**Density, lattice parameter a and formation energy of crystals of space group P4/mbm that contain gallium**

We calculated density, lattice parameter a and formation energy for 8 crystals of space group P4/mbm that contain gallium with PET-MAD-S 1.6, using UPET. The table gives the results. The mean atomic mass column follows directly from each formula and was not calculated.

```
crystal	density (g/cm³)	mean atomic mass (u)	a (Å)	formation energy (eV/atom)
Ta3Ga2	13.7	136.5	6.85	-0.347
LiSc2Ga2	4.0	47.3	6.88	-0.518
Nb3Ga2	8.3	83.6	6.90	-0.453
Zr3Ga2	6.9	82.6	7.38	-0.623
Ga2TeSe	5.4	86.5	8.08	-0.363
V2Ga5	7.2	64.4	8.96	-0.276
Ga5Mo2	8.2	77.2	9.00	-0.121
Ga5W2	10.7	102.3	9.06	0.045
```

A higher mean atomic mass generally goes with a higher density in this set. Ga2TeSe departs from this. Its mean atomic mass is higher than that of Ga5Mo2 (86.5 u against 77.2 u), yet its density is lower (5.4 g/cm³ against 8.2 g/cm³). The lower density of Ga2TeSe despite its heavier atoms follows from its volume per atom, 26.56 Å³ compared with 15.61 Å³ for Ga5Mo2.